Each row gives the calculated density of states near the Fermi level and work function for one of 6 films with (10-11) faces. The calculations used LDA, run in CP2K 2026.2. Relaxation of the structures was done separately, with r2SCAN, before the present calculations.

| crystal | crystal structure | film | DOS within 0.2 eV of the Fermi level (states/eV per atom) | work function (eV) |
|---|---|---|---|---|
| TiB2(10-11) | P6/mmm | 12.1 Å | 0.26 | 4.88 |
| ZrO(10-11) | P-62m | 7.8 Å | 0.38 | 3.55 |
| Ag(10-11) | R-3m | 4.9 Å | 0.31 | 5.04 |
| MoB2(10-11) | P6/mmm | 6.1 Å | 0.39 | 5.26 |
| Ti(10-11) | P6/mmm | 11.4 Å | 1.49 | 3.90 |
| VB2(10-11) | P6/mmm | 7.8 Å | 0.38 | 5.11 |

The density of states near the Fermi level ranges from 0.26 states/eV per atom for TiB2(10-11) to 1.49 states/eV per atom for Ti(10-11). Sorting by density of states near the Fermi level gives no consistent order in work function.